### Films with (100) faces: calculated electron affinity, ionisation energy, surface energy relative to the bulk and H2 and band gap

For this exercise we took 7 films with (100) faces and calculated their electron affinity, ionisation energy, surface energy relative to the bulk and H2 and band gap with PBEsol, using GPAW. The results are in the table.

```
crystal       crystal structure              film  electron affinity (eV)  ionisation energy (eV)  surface energy against bulk and H2 (J/m²)  band gap (eV)
Ge(100)                P4_32_12  11.9 Å, H-capped                   3.984                     4.9                                      0.494           0.93
SiGe5(100)                I-4m2   8.0 Å, H-capped                   3.379                     4.5                                      0.338           1.08
SiGe4Sn(100)               Imm2   6.1 Å, H-capped                   3.546                     4.6                                      0.331           1.02
SiGe(100)                 I-4m2   5.9 Å, H-capped                   3.347                     4.7                                      0.263           1.31
Si3Ge(100)                 C2/m  12.7 Å, H-capped                   3.885                     4.6                                      0.235           0.75
Si5Ge(100)                 Imm2   5.8 Å, H-capped                   3.411                     4.8                                      0.206           1.36
Si2Sn(100)                 Imma   6.1 Å, H-capped                   3.731                     4.6                                      0.177           0.88
```

Sorting the crystals by surface energy relative to the bulk and H2 did not put the ionisation energy in any clear order. The highest surface energy relative to the bulk and H2 in the table belonged to Ge(100), with 0.494 J/m², and the lowest to Si2Sn(100), with 0.177 J/m².